Calculated formation energy, density and minimum direct gap of 8 crystals that contain lithium are given below. Method: vdW-DF-cx. Program: SIESTA 5.4.2.

```
crystal              formation energy (eV/atom)  density (g/cm³)  minimum direct gap (eV)
LiBiSe2 (R-3m)                            −0.80            6.439                      1.0
LiTaCu2Te4 (P-42m)                        −0.24            6.102                      1.3
LiLaSO (P4/nmm)                           −2.68            4.622                      3.2
LiGaO2 (Cmmm)                             −2.07            3.922                      2.7
Li4AgF5 (I4/mmm)                          −2.67            3.558                      2.7
LiAlSe2 (R3m)                             −0.99            3.413                      0.8
LiAlF4 (P-43m)                            −3.30            2.482                      7.2
Li2O (antifluorite)                       −1.94            1.911                      4.9
```

In most cases, the higher the formation energy, the smaller the minimum direct gap. LiTaCu2Te4 and LiAlSe2 depart from this. The formation energy of LiTaCu2Te4 is higher (−0.24 eV/atom against −0.99 eV/atom), but its minimum direct gap is larger (1.3 eV against 0.8 eV). LiAlF4 has the largest minimum direct gap in the table (7.2 eV), LiAlSe2 the smallest (0.8 eV).